# Band gaps of crystals that contain barium

The band gaps given here for 9 crystals that contain barium came from SCAN calculations run in GPAW 26.7.0. The structures used here had first been relaxed with PBE. The mean atomic mass was worked out from the formula and was not part of the computed results.

| crystal | band gap (eV) | mean atomic mass (u) |
|---|---|---|
| BaCd2Sb2 (P-3m1) | 0.0 | 121.1 |
| BaAsP (P6/mmm) | 0.0 | 81.1 |
| BaAs2 (P6/mmm) | 0.0 | 95.7 |
| BaPtGe (P2_13) | 0.0 | 135.0 |
| BaCd2As2 (P-3m1) | 0.5 | 102.4 |
| BaMg2P2 (P-3m1) | 1.5 | 49.6 |
| BaSrTi2O6 (Cm) | 2.8 | 41.7 |
| BaTiO3 (R3m) | 3.0 | 46.6 |
| BaCdCl2F2 (R-3m) | 3.2 | 59.8 |

- The 3 crystals that contain arsenic averaged 0.2 eV in band gap, while all other crystals averaged 1.8 eV.
- In most pairs of crystals, the one with the larger band gap had the lower mean atomic mass.
- An example that did not follow was BaCd2As2 against BaAsP. The band gap was 0.5 eV for BaCd2As2 and 0.0 eV for BaAsP, yet the mean atomic mass of BaCd2As2 (102.4 u) was higher than that of BaAsP (81.1 u).
- Another exception was found for BaCdCl2F2, which had a larger band gap than BaSrTi2O6 (3.2 eV and 2.8 eV) but a mean atomic mass that was higher (59.8 u and 41.7 u).